The table lists 12 crystals of space group P4/nmm that contain oxygen with their band gap, density and mean nearest-neighbour distance. All values come from r2SCAN calculations run in the unnamed code.

| crystal | band gap (eV) | density (g/cm³) | mean nearest-neighbour distance (Å) |
|---|---|---|---|
| WMoO6 | 0.47 | 5.6 | 1.80 |
| ReMoO6 | 0.00 | 5.8 | 1.81 |
| ZnGeO2 | 0.00 | 4.8 | 2.04 |
| YCuSO | 1.95 | 5.5 | 2.31 |
| LaMnPO | 0.97 | 5.5 | 2.41 |
| CaGaO | 0.00 | 4.2 | 2.44 |
| LaMnAsO | 1.02 | 6.1 | 2.47 |
| LaMnSbO | 0.73 | 6.4 | 2.57 |
| SmClO | 0.17 | 6.3 | 2.57 |
| ThSO | 1.53 | 8.7 | 2.60 |
| LaMnBiO | 0.65 | 7.7 | 2.61 |
| LaPbO | 0.00 | 8.3 | 2.67 |

In the table, LaPbO has the largest mean nearest-neighbour distance. That value is 2.67 Å. At the other end sits WMoO6, with 1.80 Å. The mean nearest-neighbour distance and the density tend to move together. A larger mean nearest-neighbour distance usually comes with a higher density. There can be exceptions. Compare CaGaO with WMoO6. The mean nearest-neighbour distance is 2.44 Å for CaGaO and 1.80 Å for WMoO6. The density is 4.2 g/cm³ for CaGaO and 5.6 g/cm³ for WMoO6. So here the trend breaks, since the density of CaGaO is lower. Likewise for LaMnPO compared with ReMoO6. The larger mean nearest-neighbour distance belongs to LaMnPO, with 2.41 Å against 1.81 Å. Its density should then follow the tendency. Instead it is lower, with 5.5 g/cm³ against 5.8 g/cm³ for ReMoO6. LaMnSbO and ThSO almost match in mean nearest-neighbour distance: 2.57 Å against 2.60 Å. In density they differ clearly: 6.4 g/cm³ against 8.7 g/cm³. Take this series: LaMnPO 2.41 Å, LaMnAsO 2.47 Å, LaMnSbO 2.57 Å, LaMnBiO 2.61 Å. One element steps down its group. With each step the mean nearest-neighbour distance increases.